# Films with (0001) faces: calculated work function, mean nearest-neighbour distance and density of states near the Fermi level

The following table summarises the work function, mean nearest-neighbour distance and density of states near the Fermi level obtained so far for 6 films with (0001) faces. Every value comes from a calculation with PBEsol, run in the unnamed code.

| crystal | crystal structure | film | work function (eV) | mean nearest-neighbour distance (Å) | DOS within 0.2 eV of the Fermi level (states/eV per atom) |
|---|---|---|---|---|---|
| Pd2Pt7(0001) | P-31m | 20.3 Å | 5.798 | 2.750 | 1.9 |
| Pt4B(0001) | R-3m | 15.8 Å | 5.565 | 2.272 | 0.7 |
| HfCu2P2(0001) | P-3m1 | 18.2 Å | 4.564 | 2.322 | 0.2 |
| Ba5Pb9Sb6(0001) | – | 14 Å, Sb at the surface | 3.452 | 3.300 | 0.6 |
| BaPb3(0001) | – | 14 Å, Pb at the surface | 3.206 | 3.367 | 0.5 |
| Ba5In6Pb9(0001) | – | 14 Å, In at the surface | 3.153 | 3.358 | 0.8 |

Looking across the table, the mean nearest-neighbour distance and the work function mostly move in opposite directions, so that a larger mean nearest-neighbour distance usually comes with a smaller work function. This tendency does not hold everywhere. Pd2Pt7(0001) has a larger mean nearest-neighbour distance than Pt4B(0001) (2.750 Å against 2.272 Å), yet its work function of 5.798 eV is larger than the 5.565 eV of Pt4B(0001).